**Formation energy and mean nearest-neighbour distance of crystals of space group Fm-3m**

The table below lists 13 crystals of space group Fm-3m with their formation energy and mean nearest-neighbour distance, all calculated with r2SCAN in VASP.

| crystal | formation energy (eV/atom) | mean nearest-neighbour distance (Å) |
|---|---|---|
| Ca3In | -0.28 | 3.49 |
| Ca3Al | -0.05 | 3.44 |
| Ca3Ga | -0.12 | 3.40 |
| K2YAgBr6 | -1.83 | 3.01 |
| Rb3BiCl6 | -1.77 | 3.01 |
| TaFe3 | -0.01 | 2.56 |
| Mg3WS6 | -0.42 | 2.55 |
| Cs2SiCl6 | -1.79 | 2.55 |
| Tl2SnF6 | -2.43 | 2.22 |
| NaHf2BiO6 | -2.78 | 2.20 |
| Ba2RuBiO6 | -2.08 | 2.20 |
| La2ScInO6 | -3.12 | 2.20 |
| TiCd2SiO6 | -2.29 | 1.96 |

TaFe3 has the highest formation energy of the table, -0.01 eV/atom. At the other end is La2ScInO6, with -3.12 eV/atom. Crystals with a higher formation energy mostly have a larger mean nearest-neighbour distance as well, although this is a tendency rather than a strict rule. An exception appears with TaFe3 and Ca3In. The mean nearest-neighbour distance of TaFe3 is smaller (2.56 Å, against 3.49 Å for Ca3In), even though TaFe3 has the higher formation energy (-0.01 eV/atom, against -0.28 eV/atom). We see the same kind of departure when comparing Mg3WS6 with K2YAgBr6. Here Mg3WS6 has the higher formation energy, -0.42 eV/atom as opposed to -1.83 eV/atom, and yet its mean nearest-neighbour distance (2.55 Å) is smaller than that of K2YAgBr6 (3.01 Å). For Ca3Al -0.05 eV/atom, Ca3Ga -0.12 eV/atom, Ca3In -0.28 eV/atom, which differ only in one element from the same group, the formation energy decreases from each crystal to the next. Averaged over the 3 crystals that contain calcium, the formation energy is -0.15 eV/atom, compared with -1.85 eV/atom for the remaining crystals. A word of caution: such calculations say nothing about whether all of these crystals can be made, and some of them exist only on paper.